### Films with (001) faces: work function, mean nearest-neighbour distance, density of states near the Fermi level and surface energy

Below are the work function, mean nearest-neighbour distance, density of states near the Fermi level and surface energy of 14 films with (001) faces. The values come from PBEsol calculations done in Quantum ESPRESSO 7.5, not from measurement.

| crystal | crystal structure | film | work function (eV) | mean nearest-neighbour distance (Å) | DOS within 0.2 eV of the Fermi level (states/eV per atom) | surface energy (J/m²) |
|---|---|---|---|---|---|---|
| Ti(001) | fcc | 6.1 Å | 4.070 | 2.77 | 2.26 | 1.8 |
| Pd(001) | fcc | 11.6 Å | 5.234 | 2.73 | 2.13 | 1.9 |
| Ru(001) | fcc | 13.2 Å | 5.003 | 2.61 | 1.33 | 3.4 |
| NiPd2RuGe2(001) | P-4m2 | 6.4 Å | 4.787 | 2.53 | 1.15 | 1.4 |
| Fe2CoNi(001) | Cmcm | 6.1 Å | 4.935 | 2.38 | 0.89 | 2.4 |
| MoAs(001) | Pnma | 9.6 Å | 4.662 | 2.52 | 0.84 | 2.1 |
| TiB(001) | Pnma | 9.1 Å | 3.727 | 2.01 | 0.73 | 3.4 |
| TiAu4(001) | I4/m | 7.9 Å | 4.635 | 2.73 | 0.64 | 1.7 |
| ScS(001) | rock salt | 7.7 Å | 2.932 | 2.49 | 0.46 | 0.6 |
| PtGe(001) | Pnma | 9.1 Å | 4.737 | 2.48 | 0.44 | 1.4 |
| Sr2CrO4(001) | I4/mmm | 12.6 Å | 2.535 | 2.09 | 0.40 | 0.7 |
| Ti3CN2(001) | Immm | 13.5 Å | 2.999 | 2.07 | 0.38 | 3.0 |
| ZrN(001) | rock salt | 11.4 Å | 2.384 | 2.23 | 0.34 | 1.6 |
| Cu(001) | fcc | 3.6 Å | 4.771 | 2.46 | 0.34 | 1.8 |

Of all entries, Ti(001) has the largest mean nearest-neighbour distance (2.77 Å), while TiB(001) has the smallest (2.01 Å). In most cases, the crystal with the higher density of states near the Fermi level also has the larger mean nearest-neighbour distance. An example that does not fit is TiB(001), whose density of states near the Fermi level (0.73 states/eV per atom) is higher than that of Cu(001) (0.34 states/eV per atom), although its mean nearest-neighbour distance (2.01 Å) is smaller than that of Cu(001) (2.46 Å).